The table lists the density of states near the Fermi level, defect formation energy and outward shift of the neighbours of 10 point defects in crystals that contain niobium. I calculated all values with r2SCAN in VASP 6.6.1.

```json
[
  {"crystal": "ZrNbF6", "crystal structure": "Fm-3m", "defect": "Zr-on-Nb antisite, cell of 32 atoms", "DOS within 0.4 eV of the Fermi level (states/eV per atom)": 0.76, "defect formation energy (eV)": -3.1, "mean outward shift of neighbours (Å)": -0.02},
  {"crystal": "NbW4", "crystal structure": "I4/mmm", "defect": "W vacancy (next to 8 W), cell of 24 atoms", "DOS within 0.4 eV of the Fermi level (states/eV per atom)": 0.54, "defect formation energy (eV)": 4.4, "mean outward shift of neighbours (Å)": -0.04},
  {"crystal": "ZrNbCN", "crystal structure": "R3m", "defect": "C vacancy, cell of 27 atoms", "DOS within 0.4 eV of the Fermi level (states/eV per atom)": 0.36, "defect formation energy (eV)": 1.8, "mean outward shift of neighbours (Å)": 0.11},
  {"crystal": "Nb3CN2", "crystal structure": "P-6m2", "defect": "N vacancy, cell of 23 atoms", "DOS within 0.4 eV of the Fermi level (states/eV per atom)": 0.33, "defect formation energy (eV)": 4.1, "mean outward shift of neighbours (Å)": 0.03},
  {"crystal": "Nb2CN", "crystal structure": "R-3m", "defect": "N vacancy, cell of 27 atoms", "DOS within 0.4 eV of the Fermi level (states/eV per atom)": 0.32, "defect formation energy (eV)": 1.7, "mean outward shift of neighbours (Å)": 0.02},
  {"crystal": "Nb2MoSi6", "crystal structure": "C222", "defect": "Mo vacancy, cell of 35 atoms", "DOS within 0.4 eV of the Fermi level (states/eV per atom)": 0.31, "defect formation energy (eV)": 3.7, "mean outward shift of neighbours (Å)": -0.07},
  {"crystal": "Ti2TaNbAl12", "crystal structure": "Pmmm", "defect": "Ta-on-Al antisite (site 1 of 6), cell of 32 atoms", "DOS within 0.4 eV of the Fermi level (states/eV per atom)": 0.30, "defect formation energy (eV)": 0.9, "mean outward shift of neighbours (Å)": 0.03},
  {"crystal": "HfNbC2", "crystal structure": "R-3m", "defect": "C vacancy, cell of 27 atoms", "DOS within 0.4 eV of the Fermi level (states/eV per atom)": 0.27, "defect formation energy (eV)": 1.0, "mean outward shift of neighbours (Å)": 0.09},
  {"crystal": "Hf2NbC3", "crystal structure": "I4/mmm", "defect": "Nb-on-Hf antisite, cell of 30 atoms", "DOS within 0.4 eV of the Fermi level (states/eV per atom)": 0.24, "defect formation energy (eV)": 0.9, "mean outward shift of neighbours (Å)": -0.02},
  {"crystal": "HfTi2NbSi8", "crystal structure": "Pm", "defect": "Ti vacancy (site 1 of 2), cell of 23 atoms", "DOS within 0.4 eV of the Fermi level (states/eV per atom)": 0.23, "defect formation energy (eV)": 2.5, "mean outward shift of neighbours (Å)": -0.08}
]
```

The density of states near the Fermi level does not follow the outward shift of the neighbours in any clear way here. At the top of the density of states near the Fermi level range is the Zr-on-Nb antisite in ZrNbF6 with 0.76 states/eV per atom, and at the bottom is the Ti vacancy in HfTi2NbSi8 with 0.23 states/eV per atom.

All defects here are neutral. Their energies refer to atoms exchanged with the pure elements.